Crystals that contain oxygen and their minimum direct gap, Young's modulus and bulk modulus

Listed here are 11 crystals that contain oxygen with their minimum direct gap, Young's modulus and bulk modulus. All values were calculated with PBE+D3(BJ) in the unnamed code.

<table>
<tr><th>crystal</th><th>minimum direct gap (eV)</th><th>Young's modulus (GPa)</th><th>bulk modulus (GPa)</th></tr>
<tr><td>LiHO (R3m)</td><td>4.96</td><td>70</td><td>52</td></tr>
<tr><td>Ba2ScNbO6 (Fm-3m)</td><td>2.78</td><td>237</td><td>152</td></tr>
<tr><td>ZnH2O2 (P-3m1)</td><td>2.76</td><td>82</td><td>58</td></tr>
<tr><td>ZrHfSi2O8 (C2/m)</td><td>2.71</td><td>103</td><td>66</td></tr>
<tr><td>CrMoO6 (Pm)</td><td>2.37</td><td>25</td><td>22</td></tr>
<tr><td>Nb2Mo2O11 (R-3m)</td><td>2.23</td><td>69</td><td>48</td></tr>
<tr><td>V2O5 (P-1)</td><td>2.02</td><td>69</td><td>59</td></tr>
<tr><td>MgSnO2 (Pm)</td><td>1.96</td><td>51</td><td>39</td></tr>
<tr><td>SnO (Pmn2_1)</td><td>1.90</td><td>32</td><td>20</td></tr>
<tr><td>NiO2 (P-3m1)</td><td>1.09</td><td>102</td><td>66</td></tr>
<tr><td>In2O3 (Fdd2)</td><td>0.57</td><td>147</td><td>133</td></tr>
</table>

Among these crystals, the largest minimum direct gap belongs to LiHO, at 4.96 eV, and the smallest to In2O3, at 0.57 eV. Sorting the entries by minimum direct gap gives no recognizable pattern in the Young's modulus. Ba2ScNbO6 and ZnH2O2 have nearly the same minimum direct gap (2.78 eV and 2.76 eV) but clearly different values of Young's modulus (237 GPa and 82 GPa).